# Data brief on crystals that contain molybdenum: mean nearest-neighbour distance, formation energy, density of states near the Fermi level and density

This brief covers 13 crystals that contain molybdenum. The mean nearest-neighbour distance, formation energy, density of states near the Fermi level and density in the table come from my optB86b-vdW calculations in VASP.

| crystal | structure | mean nearest-neighbour distance (Å) | formation energy (eV/atom) | DOS within 0.2 eV of the Fermi level (states/eV per atom) | density (g/cm³) |
|---|---|---|---|---|---|
| Mo3SiC4 | P-43m | 1.94 | 0.43 | 0.7 | 6.182 |
| CoRuMo2 | P4/mmm | 2.64 | 0.05 | 0.9 | 10.707 |
| AlMo | Cmme | 2.67 | 0.01 | 0.6 | 6.549 |
| W5Mo3 | P4/mmm | 2.73 | 0.00 | 0.5 | 15.943 |
| W3Mo2 | R-3m | 2.73 | 0.00 | 0.5 | 15.701 |
| TaNbMo2 | P2/m | 2.75 | -0.10 | 0.7 | 11.664 |
| V5Mo3 | P4/mmm | 2.62 | -0.10 | 1.0 | 8.078 |
| MoSiGe | I4mm | 2.63 | -0.29 | 0.1 | 7.596 |
| Ti4AlMo2Sn | R-3m | 2.72 | -0.30 | 0.5 | 6.731 |
| VMoC | P3m1 | 2.05 | -0.36 | 0.5 | 7.584 |
| ReMoSe2S2 | P-6m2 | 2.48 | -0.57 | 0.4 | 7.466 |
| NbMo2CN2 | P3m1 | 2.18 | -0.67 | 0.3 | 8.602 |
| HfTi2MoC4 | P2/m | 2.18 | -0.75 | 0.4 | 8.145 |

The highest density of states near the Fermi level in the table belongs to V5Mo3, at 1.0 states/eV per atom, and the lowest to MoSiGe, at 0.1 states/eV per atom. Where the formation energy is higher, the density of states near the Fermi level is usually higher too. AlMo and V5Mo3 do not fit the tendency. With 0.01 eV/atom against -0.10 eV/atom, AlMo has the higher formation energy, while its density of states near the Fermi level of 0.6 states/eV per atom is lower than the 1.0 states/eV per atom of V5Mo3.